Each of the 7 hydrogen interstitials in the table was calculated with PBE in VASP 6.6.1, and the columns give the defect formation energy, maximum shift of a host atom and density of states near the Fermi level that came out.

```
crystal,crystal structure,defect,defect formation energy (eV),max. shift of a host atom (Å),DOS within 0.4 eV of the Fermi level (states/eV per atom)
TaB2,P6/mmm,"H interstitial, +0.75% biaxial strain in the (0001) plane, cell of 25 atoms",2.577,0.069,0.32
TiN,rock salt,"H interstitial, cell of 33 atoms",2.400,0.185,0.40
TiB2,P6/mmm,"H interstitial, cell of 25 atoms",1.498,0.037,0.17
Ta2VC3,P-3m1,"H interstitial, cell of 25 atoms",1.136,0.191,0.35
ZrAs,P6_3/mmc,"H interstitial, cell of 33 atoms",0.713,0.280,0.38
ZnRuB4,Pmm2,"H interstitial, cell of 25 atoms",0.603,0.094,0.32
CuPt,P4/mmm,"H interstitial, cell of 25 atoms",0.434,0.139,0.69
```

If you compare two crystals from the table, the one with the higher density of states near the Fermi level usually also has the larger maximum shift of a host atom. Compare the H interstitial in CuPt with the H interstitial in Ta2VC3. Although the H interstitial in CuPt has a higher density of states near the Fermi level (0.69 states/eV per atom versus 0.35 states/eV per atom), its maximum shift of a host atom is smaller (0.139 Å versus 0.191 Å). The mean density of states near the Fermi level is 0.27 states/eV per atom among the 3 crystals that contain boron and 0.45 states/eV per atom among the rest.

Each defect is neutral, and its energy is counted for atoms exchanged with the pure elements.